Ionisation energy, minimum direct gap and electron affinity across a set of films with (10-10) faces

Here we look at 8 films with (10-10) faces. For each one, the table gives the ionisation energy, minimum direct gap and electron affinity, calculated with PBE+D3(BJ) using SIESTA. The crystal structures used here were relaxed beforehand with a different method, PBEsol.

| crystal | crystal structure | film | ionisation energy (eV) | minimum direct gap (eV) | electron affinity (eV) |
|---|---|---|---|---|---|
| CdO(10-10) | wurtzite | 6.3 Å | 5.9 | 0.7 | 5.151 |
| GaSb(10-10) | wurtzite | 7.5 Å | 4.4 | 0.8 | 3.806 |
| AlInCu2O4(10-10) | P-3m1 | 13.3 Å | 4.9 | 0.8 | 4.387 |
| In6SbAs2P3(10-10) | P31m | 12.8 Å | 4.8 | 1.0 | 3.796 |
| CdSe(10-10) | wurtzite | 18.6 Å | 5.7 | 1.2 | 4.553 |
| GaInO3(10-10) | P6_3/mmc | 8.6 Å | 6.0 | 1.3 | 4.828 |
| AlP(10-10) | wurtzite | 6.7 Å | 5.7 | 2.1 | 3.824 |
| ZnTe(10-10) | wurtzite | 3.7 Å | 5.2 | 2.6 | 2.588 |

- The crystal with the highest ionisation energy is GaInO3(10-10) (6.0 eV), and the one with the lowest ionisation energy is GaSb(10-10) (4.4 eV).
- There is a tendency in the table: where the electron affinity is larger, the ionisation energy is usually higher as well. It is a tendency, not a strict law, so some crystals may not follow it.
- We can see an exception when we compare GaSb(10-10) with ZnTe(10-10). GaSb(10-10) has the larger electron affinity (3.806 eV against 2.588 eV), and yet its ionisation energy of 4.4 eV is lower than the 5.2 eV of ZnTe(10-10).
- For GaSb(10-10) the electron affinity is 3.806 eV, and for AlP(10-10) it is 3.824 eV, which is very close. The ionisation energy of the two is not close at all: 4.4 eV compared with 5.7 eV.